**Crystals that contain rubidium compared by maximum zone-centre phonon frequency without LO shift and mean nearest-neighbour distance**

Below are 11 crystals that contain rubidium. Their maximum zone-centre phonon frequency without LO shift and mean nearest-neighbour distance were calculated using r2SCAN as implemented in VASP 6.6.1.

| crystal | max. phonon at Γ, no LO shift (cm⁻¹) | mean nearest-neighbour distance (Å) |
|---|---|---|
| RbN2 (I4/mmm) | 2003 | 1.74 |
| Rb2Sn2O3 (R-3m) | 696 | 2.34 |
| CsRbPtCl6 (F-43m) | 334 | 2.62 |
| RbAu3Se2 (P-3m1) | 242 | 2.67 |
| RbCdBr3 (cubic perovskite) | 161 | 2.98 |
| Rb2PtI6 (Fm-3m) | 178 | 2.99 |
| RbHgBr3 (cubic perovskite) | 149 | 3.02 |
| RbCdSb (P4/nmm) | 138 | 3.22 |
| RbCl (rock salt) | 120 | 3.31 |
| CsRbBr2 (P-3m1) | 90 | 3.53 |
| Rb2Te (antifluorite) | 83 | 3.71 |

The maximum zone-centre phonon frequency without LO shift generally runs against the mean nearest-neighbour distance: where one is larger, the other is usually lower. One exception is Rb2PtI6, whose mean nearest-neighbour distance of 2.99 Å is larger than the 2.98 Å of RbCdBr3, whilst its maximum zone-centre phonon frequency without LO shift, 178 cm⁻¹, is higher than 161 cm⁻¹. Of these crystals, RbN2 has the highest maximum zone-centre phonon frequency without LO shift, at 2003 cm⁻¹, whilst Rb2Te has the lowest maximum zone-centre phonon frequency without LO shift, at 83 cm⁻¹.